**A table of volume per atom and formation energy for crystals of two elements**

For 10 crystals of two elements, we calculated the volume per atom and formation energy using PBE+D3(BJ) as implemented in VASP, and the results are collected here. Unlike the other columns, the mean atomic mass follows from the composition.

| crystal | volume per atom (Å³) | mean atomic mass (u) | formation energy (eV/atom) |
|---|---|---|---|
| ZnO (zinc blende) | 12.127 | 41 | -1.441 |
| CsI3 (I4/mmm) | 42.304 | 128 | -0.932 |
| FeS (P4/nmm) | 15.434 | 44 | -0.593 |
| IrTe2 (Pa-3) | 22.530 | 149 | -0.258 |
| Se3Cl2 (P2_1/c) | 25.812 | 62 | -0.232 |
| HgS (zinc blende) | 26.005 | 116 | -0.193 |
| Bi4Te3 (R-3m) | 33.850 | 174 | -0.170 |
| BiSe2 (Pa-3) | 28.601 | 122 | -0.103 |
| Zn3As2 (Pn-3m) | 20.108 | 69 | 0.092 |
| InN (WC type) | 13.231 | 64 | 0.532 |

As a general tendency, the volume per atom is larger in crystals whose mean atomic mass is higher. Compare IrTe2 and HgS: the mean atomic mass is higher for IrTe2 (149 u against 116 u), while the volume per atom of IrTe2 is smaller (22.530 Å³ against 26.005 Å³). The volume per atom ranges from 12.127 Å³ for ZnO to 42.304 Å³ for CsI3.